The table lists the maximum zone-centre phonon frequency without LO shift and elastic constant C13 of 11 crystals of four elements, calculated with PET-MAD-S 1.6 in UPET 0.3.1.

```
crystal	max. phonon at Γ, no LO shift (cm⁻¹)	C13 (GPa)
Hf2NbMoN4 (P-6m2)	668.94	97.32
Hf2Mo2CN3 (R-3m)	626.23	142.50
Hf3Mo3C2N4 (P3m1)	609.03	193.08
Nb4Si2CN (P-3m1)	562.35	173.37
Al2InBSb4 (P3m1)	518.48	29.58
Zr4AlSiN2 (P-6m2)	498.95	95.42
K2Sn2CS (P3m1)	472.23	11.06
Al2GaInSb4 (R3m)	319.34	26.05
MgPb2SeS2 (P3m1)	280.27	43.85
MgSnTeSe (P3m1)	239.15	16.34
Ba2Cu2AsP (P-6m2)	200.85	35.54
```

Among these crystals, the elastic constant C13 is highest for Hf3Mo3C2N4 and lowest for K2Sn2CS, at 193.08 GPa and 11.06 GPa respectively. As a rule, the crystals with the higher maximum zone-centre phonon frequency without LO shift are also those whose elastic constant C13 is higher.

K2Sn2CS and Ba2Cu2AsP go against this tendency. The maximum zone-centre phonon frequency without LO shift of K2Sn2CS is higher (472.23 cm⁻¹ against 200.85 cm⁻¹), while its elastic constant C13 is lower: 11.06 GPa against 35.54 GPa. Likewise, the elastic constant C13 of Hf2NbMoN4 is lower than that of Hf3Mo3C2N4 (97.32 GPa and 193.08 GPa), even though Hf2NbMoN4 has a higher maximum zone-centre phonon frequency without LO shift (668.94 cm⁻¹ and 609.03 cm⁻¹).